For 16 crystals of three elements, the table gives the density and Young's modulus as calculated with PET-MAD-S 1.6 in UPET. The mean atomic mass is fixed by the formula and needs no calculation.

```
crystal          structure  density (g/cm³)  Young's modulus (GPa)  mean atomic mass (u)
TaNb5N6                 Cm              9.3                    515                 60.79
Ta2Nb3N5              Amm2             10.9                    502                 71.07
TaMo3As4             P-6m2              9.7                    295                 96.06
AlMoC                 P31m              6.2                    261                 44.98
GaInN2                P3m1              6.6                    192                 53.14
TiTaSi2               Pmmm              7.9                    186                 71.25
Co2NF                P-4m2              6.4                    145                 37.72
CuSbN2               I-42d              6.7                    118                 53.33
Al3AsP2                 Cc              2.8                    112                 36.30
Li2AlRu              F-43m              4.4                    101                 35.48
KTaSe3    cubic perovskite              5.8                     93                 91.39
Zn5Se4S              I-4m2              5.1                     80                 67.48
LaYSi               I4/mmm              5.1                     73                 85.30
Zn6Te5S              P-4m2              5.5                     66                 88.53
Li6MgCl8             Fm-3m              2.1                     49                 23.30
Mg10InTl                C2              3.4                     48                 46.85
```

The density and the Young's modulus follow a common tendency, with a higher density generally going with a higher Young's modulus. Compared with Al3AsP2, Zn6Te5S has a higher density (5.5 g/cm³ against 2.8 g/cm³) but a lower Young's modulus (66 GPa against 112 GPa), contrary to the trend.

Crystals that contain tantalum, 5 in number, reach a mean Young's modulus of 318 GPa, while the others reach 113 GPa. TaNb5N6 has the highest Young's modulus in the table (515 GPa), and Mg10InTl has the lowest Young's modulus (48 GPa).